# Crystals with the rock-salt structure: Young's modulus, elastic constant C44 and longitudinal speed of sound

The following table collects calculated Young's modulus, elastic constant C44 and longitudinal speed of sound for 11 crystals with the rock-salt structure. We obtain them with MACE-MPA-0 in MACE.

| crystal | Young's modulus (GPa) | C44 (GPa) | longitudinal speed of sound (km/s) |
|---|---|---|---|
| CrC | 333.57 | 107.3 | 8.868 |
| TiB | 255.27 | 69.3 | 8.691 |
| ThN | 212.13 | 76.3 | 4.885 |
| YP | 152.79 | 47.9 | 6.355 |
| YAs | 123.21 | 39.4 | 5.121 |
| LaAs | 104.37 | 33.0 | 4.474 |
| MnS | 82.19 | 29.3 | 4.759 |
| AsTe | 68.46 | 12.9 | 3.720 |
| BaS | 64.32 | 21.0 | 4.335 |
| ZnTe | 57.58 | 20.7 | 3.386 |
| SnS | 56.29 | 12.0 | 4.155 |

The elastic constant C44 ranges from 12.0 GPa for SnS to 107.3 GPa for CrC. When we move to crystals whose elastic constant C44 is higher, the Young's modulus mostly becomes higher too. Compare ThN with TiB: the elastic constant C44 is 76.3 GPa for ThN and 69.3 GPa for TiB, while the Young's modulus is 212.13 GPa and 255.27 GPa. So the crystal with the higher elastic constant C44 here has the lower Young's modulus. Crystals that contain sulfur, 3 in this table, reach a mean elastic constant C44 of 20.8 GPa, while the others average 50.9 GPa.